# Volume per atom and formation energy for a set of crystals of two elements

The volume per atom and formation energy given below were computed for 13 crystals of two elements at the r2SCAN level, with GPAW used for all runs.

\begin{tabular}{lrr}
\hline
crystal & volume per atom (Å³) & formation energy (eV/atom) \\
\hline
AlN (zinc blende) & 10.49 & -1.5864 \\
SiC (P4\_2/mnm) & 10.81 & -0.2378 \\
WN (wurtzite) & 11.67 & -0.1437 \\
HfF2 (I4/mmm) & 12.32 & -2.3869 \\
Cu5Mo (P6\_322) & 12.42 & 0.3091 \\
CdO (rock salt) & 13.04 & -1.2388 \\
HfNi2 (cubic Laves) & 13.51 & -0.4616 \\
WO3 (Pbca) & 13.65 & -2.3272 \\
SiO2 (P6\_222) & 13.86 & -2.9213 \\
WS (WC type) & 14.42 & 0.1311 \\
NbGe2 (P6\_222) & 16.10 & -0.3466 \\
CuSe (P6\_3/mmc) & 20.03 & -0.1820 \\
Ag3Pb (Fm-3m) & 20.11 & 0.0836 \\
\hline
\end{tabular}

When formation energy is compared with volume per atom, no clear pattern is found for these crystals.